Results for crystals that contain antimony: elastic constant C11 and estimated Vickers hardness

This table covers 10 crystals that contain antimony. For each it gives elastic constant C11 and estimated Vickers hardness, as calculated with PET-OMat-S using UPET 0.3.1.

| crystal | structure | C11 (GPa) | estimated Vickers hardness (GPa) |
|---|---|---|---|
| GaIn3Sb4 | P-43m | 52.3 | 2.79 |
| In3SbP2 | I-4m2 | 85.5 | 3.62 |
| Al2GaInSb4 | P-4m2 | 79.4 | 3.66 |
| Al3Ga2InSb6 | P3m1 | 77.2 | 3.71 |
| In4SbAsP2 | P-4m2 | 85.2 | 3.73 |
| GaIn3SbAs3 | R3m | 87.8 | 3.91 |
| AlGa5Sb3As3 | R3 | 91.0 | 4.50 |
| Ga4Sb3As | P-43m | 74.9 | 4.51 |
| Ga7Sb4P3 | R3m | 98.0 | 4.79 |
| Al2SbP | P-4m2 | 119.6 | 5.30 |

A higher elastic constant C11 goes with a higher estimated Vickers hardness in most cases here. This does not hold for In3SbP2 and Ga4Sb3As. In3SbP2 has the higher elastic constant C11 of the two, 85.5 GPa against 74.9 GPa. Its estimated Vickers hardness of 3.62 GPa is lower than the 4.51 GPa of Ga4Sb3As. Crystals that contain phosphorus, 4 of them, have a mean elastic constant C11 of 97.1 GPa. The remaining ones have a mean of 77.1 GPa. Al2SbP has the highest elastic constant C11 in the table, 119.6 GPa. GaIn3Sb4 has the lowest elastic constant C11, 52.3 GPa.